Calculated change in volume per atom and distance to the site's neighbours for point defects in crystals that contain tantalum

For 13 point defects in crystals that contain tantalum we computed the change in volume per atom and distance to the site's neighbours with EAM in LAMMPS, and the results are collected in the table.

| crystal | crystal structure | defect | change in volume (%) | mean distance to neighbours (Å) |
|---|---|---|---|---|
| Ta | bcc | 3.12% Zr | 0.697 | 2.909 |
| Ta15W | Pm-3m | Zr-doped, cell of 32 atoms | 0.655 | 2.902 |
| TaMo | CsCl type | Zr-doped, cell of 32 atoms | 0.584 | 2.828 |
| Ta2Cu3Ag | P3m1 | 25% W | 0.445 | 2.822 |
| TaAl3 | Cu3Au type | Fe-doped, cell of 32 atoms | 2.243 | 2.808 |
| TaWMo2 | P2/m | 25% Zr | 1.109 | 2.804 |
| Ta2W2Mo | R3m | Ti-doped, cell of 35 atoms | 0.306 | 2.794 |
| TiTaMo6 | P4/mmm | Zr-doped, cell of 32 atoms | 0.620 | 2.788 |
| TaMo4 | I4/m | Zr-doped, cell of 25 atoms | 0.570 | 2.779 |
| TaW | Cmmm | 25% Fe | -3.367 | 2.761 |
| Ta2Ni | I4/mcm | 25% Co | 0.477 | 2.597 |
| Ta2Co | I4/mcm | 12.5% Fe, −1% biaxial strain in the (001) plane | -0.027 | 2.594 |
| TaCo6W | P-6m2 | 8.33% Ni, +0.75% biaxial strain in the (0001) plane | -0.084 | 2.554 |

Among these crystals, TaW with 25% Fe has the smallest change in volume per atom, -3.367 %, while Fe-doped TaAl3 has the largest change in volume per atom, 2.243 %. Crystals with a larger change in volume per atom tend to have a larger distance to the site's neighbours as well, though this is not a strict rule. Compare Zr-doped TiTaMo6 with Ta2Cu3Ag with 25% W. Although Zr-doped TiTaMo6 has a larger change in volume per atom (0.620 % versus 0.445 %), its distance to the site's neighbours is smaller (2.788 Å versus 2.822 Å).